**Minimum direct gap, volume per atom and density computed for crystals that contain silicon**

Here are 10 crystals that contain silicon. For each I give the minimum direct gap, volume per atom and density as I calculated them at the rev-vdW-DF2 level with CP2K.

| crystal | minimum direct gap (eV) | volume per atom (Å³) | density (g/cm³) |
|---|---|---|---|
| SiS2 (C222_1) | 2.561 | 23.5 | 2.2 |
| SiO2 (P3_121) | 6.469 | 12.4 | 2.7 |
| Si3Ge (Imm2) | 0.709 | 21.1 | 3.1 |
| Si3N4 (I-43d) | 4.214 | 9.7 | 3.4 |
| ZrSi5N8 (I-4) | 3.343 | 10.7 | 3.8 |
| SiGe2 (Imma) | 0.430 | 22.7 | 4.2 |
| SiGe2 (I-4m2) | 0.562 | 22.7 | 4.2 |
| SiGe2 (P3m1) | 0.494 | 22.6 | 4.2 |
| Si2GeN4 (R3m) | 2.548 | 9.0 | 4.8 |
| SiPbC2 (P-6m2) | 0.458 | 18.8 | 5.7 |

I get the highest density for SiPbC2 (5.7 g/cm³) and the lowest density for SiS2 (2.2 g/cm³). There is a loose tendency for crystals with a higher density to have a smaller minimum direct gap. One case that goes against this is Si3N4 and SiS2: Si3N4 has the higher density of the two (3.4 g/cm³ against 2.2 g/cm³), yet its minimum direct gap of 4.214 eV is larger than the 2.561 eV of SiS2.